For 9 crystals of space group P4/mmm, the c-axis lattice thermal conductivity at 300 K, volume per atom and density were calculated with PBEsol, using GPAW, and the results are collected in the following table.

```
crystal   c-axis lattice thermal conductivity at 300 K (W/(m K))  volume per atom (Å³)  density (g/cm³)
Na4SeS                                                       3.2                  24.4              2.3
CaMgS2                                                       4.9                  20.1              2.6
K2PdCl4                                                      0.6                  28.1              2.8
Na2BrCl                                                      1.9                  24.0              2.8
Rb2PdCl4                                                     0.6                  31.4              3.2
Cs2PdCl4                                                     0.6                  35.7              3.4
K2PtCl4                                                      0.5                  28.4              3.5
MgZnO2                                                      17.3                   9.6              5.3
CaHgF4                                                       2.4                  13.8              6.3
```

The c-axis lattice thermal conductivity at 300 K is highest for MgZnO2, at 17.3 W/(m K), and lowest for K2PtCl4, at 0.5 W/(m K). In general, the c-axis lattice thermal conductivity at 300 K decreases as the volume per atom increases, although the correspondence is not strict. Cs2PdCl4 departs from this tendency. Its volume per atom is larger than that of K2PtCl4 (35.7 Å³ against 28.4 Å³), yet its c-axis lattice thermal conductivity at 300 K is higher (0.6 W/(m K) against 0.5 W/(m K)). The mean c-axis lattice thermal conductivity at 300 K is 0.8 W/(m K) among the 5 crystals that contain chlorine and 7.0 W/(m K) among those that do not.